## Table of substitution energy and change in volume per atom for gallium-doped crystals that contain germanium

Using r2SCAN in the unnamed plane-wave code, we calculate the substitution energy and change in volume per atom for each of 10 gallium-doped crystals that contain germanium. The table shows the values.

```
crystal     crystal structure                      defect  substitution energy (eV)  change in volume (%)
MgGeO3                    R-3  Ga-doped, cell of 40 atoms                     4.944                   1.5
Cd2SiGeO6                  R3  Ga-doped, cell of 40 atoms                     4.532                   1.6
SiGeO4                   Cmmm  Ga-doped, cell of 48 atoms                     4.353                   1.7
Ti10Si3Ge3              P-62m  Ga-doped, cell of 32 atoms                     0.753                   0.5
Hf2Ge                  I4/mcm  Ga-doped, cell of 24 atoms                     0.577                   0.3
Si2Ge                      Cm  Ga-doped, cell of 24 atoms                     0.434                   0.6
SiGe                     P2_1  Ga-doped, cell of 32 atoms                     0.317                   0.4
Si3Ge6Sn                  R3m  Ga-doped, cell of 30 atoms                     0.060                  −0.2
ZnAg2GeSe4                I-4  Ga-doped, cell of 40 atoms                    −0.456                  −0.3
Cu2GeSe2S                Imm2  Ga-doped, cell of 30 atoms                    −1.242                  −0.5
```

As a tendency, the table pairs a larger change in volume per atom with a higher substitution energy. Ga-doped SiGeO4 and Ga-doped MgGeO3 go against this tendency. The change in volume per atom of Ga-doped SiGeO4 is larger (1.7 % against 1.5 %), yet its substitution energy is lower (4.353 eV against 4.944 eV). Averaged over the 3 crystals that contain oxygen, the change in volume per atom is 1.6 %, against 0.1 % for the remaining crystals.